## Crystals that contain gallium: mean nearest-neighbour distances

To get a feel for how such data can be read, we start from a table of 7 crystals that contain gallium. Their mean nearest-neighbour distances were calculated with PBE in GPAW. The mean atomic mass is listed only for comparison, since it can be found from the formula without any calculation.

```
crystal       structure  mean atomic mass (u)  mean nearest-neighbour distance (Å)
SrAl3Ga            F222                 47.66                               2.8074
SrGa4            I4/mmm                 73.30                               2.7776
Li2Ga4PtRh         R-3m                 73.85                               2.6362
Ga4In4TeSe6S       Amm2                 85.73                               2.6338
AlGaIn2Sb4        P-4m2                101.67                               2.7463
ZnGa2Te4           Ama2                102.18                               2.6524
Ga2InBi3           P3m1                146.87                               2.8151
```

If we sort the table by mean nearest-neighbour distance, Ga2InBi3 comes out on top with 2.8151 Å, and Ga4In4TeSe6S sits at the bottom with 2.6338 Å. Knowing the mean atomic mass of a crystal in this table does not tell us much about its mean nearest-neighbour distance, since the two show no clear relation here.